## Indium-doped crystals that contain oxygen: maximum gap near the Fermi level, change in volume per atom and substitution energy

Calculations with LDA in VASP gave the maximum gap near the Fermi level, change in volume per atom and substitution energy listed here for 9 indium-doped crystals that contain oxygen.

```
crystal	crystal structure	defect	max. gap near the Fermi level (eV)	change in volume (%)	substitution energy (eV)
SiGeO4	Cmmm	In-doped, cell of 24 atoms	3.1	5.282	3.510
HfGeO4	Cmmm	In-doped, cell of 24 atoms	2.2	4.096	1.861
Al2O3	R-3	In-doped, cell of 40 atoms	5.3	3.394	5.135
Si2GeO6	C2	In-doped, cell of 36 atoms	4.3	2.851	3.736
Mg2ZnO3	P3m1	In-doped, cell of 36 atoms	1.2	2.532	1.151
SnSiO4	Cmmm	In-doped, cell of 24 atoms	2.5	1.351	2.104
SiGeSn2O8	C2/m	In-doped, cell of 36 atoms	1.8	0.945	2.127
MgZn2CdO4	Pm	In-doped, cell of 32 atoms	0.7	0.340	-0.662
BaZrO3	cubic perovskite	In-doped, cell of 35 atoms	1.7	-0.194	5.673
```

A larger change in volume per atom is, as a rule, accompanied by a larger maximum gap near the Fermi level. In-doped SiGeO4 and In-doped Al2O3 go against this tendency. The change in volume per atom of In-doped SiGeO4 is larger (5.282 % against 3.394 %), yet its maximum gap near the Fermi level is smaller: 3.1 eV against 5.3 eV. Splitting the table gives a mean change in volume per atom of 3.293 % for the 4 crystals that contain germanium and 1.485 % for all others.

All defects are neutral. Their energies refer to atoms exchanged with the pure elements.